## Formation energy and mean nearest-neighbour distance in a set of crystals of three elements

This table gives calculated values of the formation energy and mean nearest-neighbour distance for 8 crystals of three elements, with every calculation done in UPET 0.3.1 at the PET-OMat-S level.

| crystal | structure | formation energy (eV/atom) | mean nearest-neighbour distance (Å) |
|---|---|---|---|
| Si5Ge4C | Imm2 | 0.14 | 2.2190 |
| Si6Ge5Sn | P3m1 | 0.06 | 2.4354 |
| LiCdCu6 | P4/mmm | 0.02 | 2.5705 |
| In2Cu2Au | P3m1 | -0.07 | 2.6334 |
| MgCuBi | half-Heusler | -0.10 | 2.7841 |
| In6AsP5 | C222 | -0.23 | 2.5894 |
| GdMn2Sb2 | P-3m1 | -0.27 | 2.8095 |
| Mg3ZnS4 | R-3m | -1.19 | 2.5933 |

The formation energy and the mean nearest-neighbour distance appear to be inversely linked, since a higher formation energy generally comes with a smaller mean nearest-neighbour distance in this set. When In2Cu2Au and In6AsP5 are compared, the tendency is reversed: In2Cu2Au has the higher formation energy, -0.07 eV/atom against -0.23 eV/atom, yet its mean nearest-neighbour distance is larger, 2.6334 Å against 2.5894 Å. Another case that goes against the trend involves MgCuBi and Mg3ZnS4, where the formation energy of MgCuBi (-0.10 eV/atom) is higher than that of Mg3ZnS4 (-1.19 eV/atom), while the mean nearest-neighbour distance of MgCuBi, at 2.7841 Å, is larger than that of Mg3ZnS4, at 2.5933 Å. The formation energy ranges from -1.19 eV/atom for Mg3ZnS4, which has the lowest formation energy, up to 0.14 eV/atom for Si5Ge4C, which has the highest formation energy.